## Computed elastic constant C11, maximum zone-centre phonon frequency without LO shift, minimum optical phonon frequency and formation energy for a set of crystals of three elements

Listed below are the elastic constant C11, maximum zone-centre phonon frequency without LO shift, minimum optical phonon frequency and formation energy of 16 crystals of three elements, as calculated using SevenNet-l3i5 and the SevenNet 0.13.0 code.

```
crystal                    C11 (GPa)  max. phonon at Γ, no LO shift (cm⁻¹)  min. optical phonon at Γ (cm⁻¹)  formation energy (eV/atom)
ScAlO3 (R-3)                   336.4                                 668.7                            219.7                       -3.22
MgZnO2 (P3m1)                  187.1                                 508.9                            129.2                       -2.04
TiGeO3 (cubic perovskite)      354.5                                 556.0                           -282.7                       -1.93
Zr5TiN6 (P-3m1)                399.0                                 554.9                             84.2                       -1.70
Ti3AlN2 (P6_3/mmc)             334.5                                 570.5                             61.5                       -1.43
Ti3C2N (I4/mmm)                477.9                                 689.2                            198.6                       -1.22
Li2VSe2 (P-4m2)                 43.8                                 371.0                             89.7                       -0.84
Mg2InN (R-3m)                  153.1                                 408.1                             47.9                       -0.44
Ti3TaCo8 (R3m)                 283.0                                 336.9                             52.7                       -0.33
AlInTe2 (R-3m)                  54.7                                 214.8                             51.6                       -0.30
AlIn4P5 (R3m)                  117.2                                 410.3                             46.5                       -0.29
Ni2PdSn (Heusler)              126.5                                 199.6                            132.4                       -0.23
NaEuCd2 (P4/mmm)                24.0                                 115.2                             41.9                       -0.19
Co6NiPt (P-6m2)                289.6                                 276.9                             45.0                       -0.02
AgRu3Si2 (P6/mmm)              224.2                                 432.3                            -77.1                       -0.02
GeSn2C (P-4m2)                  81.0                                 404.7                             73.0                        0.58
```

The maximum zone-centre phonon frequency without LO shift tends to be higher where the elastic constant C11 is higher, although the trend is not strict. One departure from the trend involves Co6NiPt and AlIn4P5: Co6NiPt has the higher elastic constant C11 of the two (289.6 GPa versus 117.2 GPa) but the lower maximum zone-centre phonon frequency without LO shift (276.9 cm⁻¹ versus 410.3 cm⁻¹).

In the phonon frequencies listed in the table, negative values denote imaginary frequencies. An imaginary frequency indicates that the structure is not stable in this form.